The table below gives the band gap, mean nearest-neighbour distance and ionisation energy for 8 films with (100) faces. All numbers come from PBE calculations run in VASP.

| crystal | crystal structure | film | band gap (eV) | mean nearest-neighbour distance (Å) | ionisation energy (eV) |
|---|---|---|---|---|---|
| Al4GaP5(100) | I-4m2 | 3.9 Å | 2.20 | 2.301 | 6.0 |
| SnO2(100) | I4/m | 16.2 Å | 0.64 | 2.069 | 7.1 |
| Zn5TeSe2S2(100) | I-4m2 | 6.1 Å | 1.46 | 2.400 | 5.2 |
| Sc5GaN6(100) | C2/m | 20.3 Å | 0.21 | 2.202 | 3.5 |
| Na2LiCo3O6(100) | C2/m | 6.3 Å | 0.35 | 1.977 | 3.1 |
| Mg3Br4F2(100) | I4/mmm | 11.8 Å | 3.41 | 2.273 | 7.3 |
| KLi2PS4(100) | I-42m | 13.0 Å | 2.48 | 2.304 | 5.8 |
| CdHg4Te5(100) | I-4m2 | 7.1 Å | 0.75 | 2.828 | 5.0 |

The table spans values of the band gap from 0.21 eV to 3.41 eV. The top value is found for Mg3Br4F2(100). The bottom value is found for Sc5GaN6(100). When the band gap is larger, the ionisation energy is usually higher too. Comparing Zn5TeSe2S2(100) and SnO2(100) shows an exception. The band gap is larger for Zn5TeSe2S2(100) (1.46 eV) than for SnO2(100) (0.64 eV). The ionisation energy, however, is lower for Zn5TeSe2S2(100) (5.2 eV) than for SnO2(100) (7.1 eV).